### Survey of mean nearest-neighbour distance, minimum direct gap, longitudinal speed of sound and elastic constant C44 in crystals that contain cadmium

Here are 14 crystals that contain cadmium with their mean nearest-neighbour distance, minimum direct gap, longitudinal speed of sound and elastic constant C44. Every value was computed with LDA, and the runs were done in CP2K 2026.2.

| crystal | mean nearest-neighbour distance (Å) | minimum direct gap (eV) | longitudinal speed of sound (km/s) | C44 (GPa) |
|---|---|---|---|---|
| Zn3CdO4 (P-4m2) | 1.984 | 0.17 | 5.496 | 45 |
| CdSiAs2 (I-42d) | 2.417 | 0.65 | 4.763 | 47 |
| Zn2CdSe3 (P3m1) | 2.448 | 0.66 | 4.167 | 21 |
| ZnCdSe2 (P3m1) | 2.472 | 0.57 | 3.991 | 18 |
| CdSnP2 (I-42d) | 2.501 | 0.48 | 4.750 | 45 |
| Cd3HgS4 (P-43m) | 2.513 | 0.46 | 3.953 | 26 |
| Cd2HgS3 (P3m1) | 2.514 | 0.21 | 3.866 | 15 |
| Cd2TeS (P-4m2) | 2.604 | 0.36 | 3.664 | 20 |
| CdSe (wurtzite) | 2.615 | 0.42 | 3.661 | 14 |
| ZnCdTe2 (P3m1) | 2.661 | 0.77 | 3.541 | 16 |
| CdTe (R3m) | 2.792 | 0.69 | 3.309 | 13 |
| CdTe (wurtzite) | 2.793 | 0.70 | 3.302 | 12 |
| CdTe (zinc blende) | 2.793 | 0.68 | 3.321 | 21 |
| Cd3HgTe4 (P-43m) | 2.795 | 0.29 | 3.184 | 21 |

At the top of the range, the longitudinal speed of sound of Zn3CdO4 is highest, at 5.496 km/s. At the bottom sits Cd3HgTe4, with 3.184 km/s. Sorting the table by longitudinal speed of sound shows that the mean nearest-neighbour distance mostly goes the other way, so a higher longitudinal speed of sound tends to go with a smaller mean nearest-neighbour distance. Compare CdSnP2 with Zn2CdSe3: the longitudinal speed of sound is higher for CdSnP2 (4.750 km/s against 4.167 km/s), while the mean nearest-neighbour distance is larger (2.501 Å against 2.448 Å). The mean longitudinal speed of sound is 3.387 km/s among the 6 crystals that contain tellurium and 4.331 km/s among the rest.